# Crystals of three elements: calculated density, Debye temperature, effective hole mass and elastic constant C33

Using SIESTA 5.4.2 with vdW-DF-C09, density, Debye temperature, effective hole mass and elastic constant C33 were calculated for 12 crystals of three elements. The table gives the results.

| crystal | structure | density (g/cm³) | elastic Debye temperature (K) | hole mass (mₑ) | C33 (GPa) |
|---|---|---|---|---|---|
| Sr2SiO4 | I4/mmm | 5.28 | 586.0 | 1.134 | 263.27 |
| Sr2PbO4 | I4/mmm | 6.43 | 378.2 | 1.454 | 212.97 |
| Cs2BrF | P4/mbm | 4.68 | 153.8 | 0.969 | 49.05 |
| LaScO3 | P-6m2 | 4.17 | 368.2 | 1.473 | 346.49 |
| Zn2AsI | R3m | 5.29 | 186.3 | 0.144 | 55.51 |
| AlPSe4 | I-4 | 4.08 | 227.9 | 0.690 | 42.05 |
| GaBP2 | P3m1 | 3.70 | 598.2 | 0.322 | 296.13 |
| Ca2SO | P4/mmm | 2.87 | 542.1 | 0.664 | 166.26 |
| RbTlH2 | P4/mmm | 6.03 | 172.6 | 0.380 | 69.21 |
| GaBP2 | R3m | 3.69 | 599.8 | 0.266 | 270.20 |
| Cs2ClF | P4/mbm | 4.52 | 176.3 | 1.216 | 54.26 |
| AlGaSe5 | I-4 | 4.83 | 255.4 | 0.519 | 99.71 |

- In general, Debye temperature and elastic constant C33 go up together here, with a few departures.
- Sr2SiO4 and LaScO3 go against this: Sr2SiO4 has the higher Debye temperature (586.0 K against 368.2 K), yet its elastic constant C33 is lower, 263.27 GPa against 346.49 GPa.
- At 346.49 GPa, the elastic constant C33 of LaScO3 is the highest in the set, while AlPSe4 sits at the bottom with 42.05 GPa.